# Density of states near the Fermi level and mean nearest-neighbour distance of crystals of space group Pm

VASP calculations at the PBEsol level were carried out for 13 crystals of space group Pm, and the resulting density of states near the Fermi level and mean nearest-neighbour distance are tabulated below.

```
crystal        DOS within 0.2 eV of the Fermi level (states/eV per atom)  mean nearest-neighbour distance (Å)
Cu2Ir2W3Mo                                                          0.70                                 2.66
RhRu3W2Mo2                                                          0.80                                 2.71
Ni2PdIrSi2Ge2                                                       0.30                                 2.35
NbNi2PtSi4                                                          0.42                                 2.33
CdAg2Sn                                                             0.28                                 2.92
Al4NiPtIr2                                                          0.45                                 2.50
BaCaSb4                                                             0.27                                 3.09
ZrNb3Si4                                                            0.52                                 2.52
CoNiPt2Ge4                                                          0.36                                 2.38
CoPdPt2Si4                                                          0.28                                 2.35
MnFe4Co3                                                            0.95                                 2.41
Al3Ni2Cu                                                            0.42                                 2.45
V2Co3PtSi2                                                          0.70                                 2.35
```

The mean nearest-neighbour distance and the density of states near the Fermi level do not appear to be related in any clear way here. The density of states near the Fermi level is 0.36 states/eV per atom for CoNiPt2Ge4 and 0.95 states/eV per atom for MnFe4Co3, a clear difference, even though the mean nearest-neighbour distance is almost the same (2.38 Å and 2.41 Å).